Using the unnamed code with r2SCAN, the volume per atom and band gap were calculated for 17 crystals of space group I-4 that contain oxygen. The table below shows what came out. The column with the mean atomic mass is different from the others, because it depends only on the formula and not on any calculation.

| crystal | volume per atom (Å³) | band gap (eV) | mean atomic mass (u) |
|---|---|---|---|
| LiAgB2O4 | 8.506 | 3.2 | 25 |
| HfGe2SnO8 | 10.341 | 3.2 | 48 |
| ZrHfGe2O8 | 10.404 | 4.7 | 45 |
| Hf2NbAlO8 | 10.521 | 3.5 | 50 |
| HfTi2SnO8 | 10.632 | 2.9 | 43 |
| YV2InO8 | 11.369 | 2.5 | 36 |
| AgGeBO4 | 11.926 | 2.3 | 36 |
| SrCaZrTiO6 | 12.508 | 3.3 | 36 |
| LaYV2O8 | 12.624 | 3.2 | 38 |
| SrZrTiPbO6 | 13.023 | 2.9 | 53 |
| CuAuRe2O8 | 13.176 | 0.9 | 63 |
| AgSnBO4 | 13.350 | 1.1 | 43 |
| MnAlCdAgO4 | 13.554 | 0.0 | 46 |
| Ga2CdO4 | 14.300 | 2.4 | 45 |
| BaCaWPbO6 | 14.458 | 3.1 | 66 |
| GaPO4 | 14.869 | 5.6 | 27 |
| BaCaW2O8 | 14.950 | 4.8 | 56 |

The band gap and the mean atomic mass show no clear connection in these results. The crystal with the largest band gap is GaPO4 (5.6 eV), and the one with the smallest band gap is MnAlCdAgO4 (0.0 eV).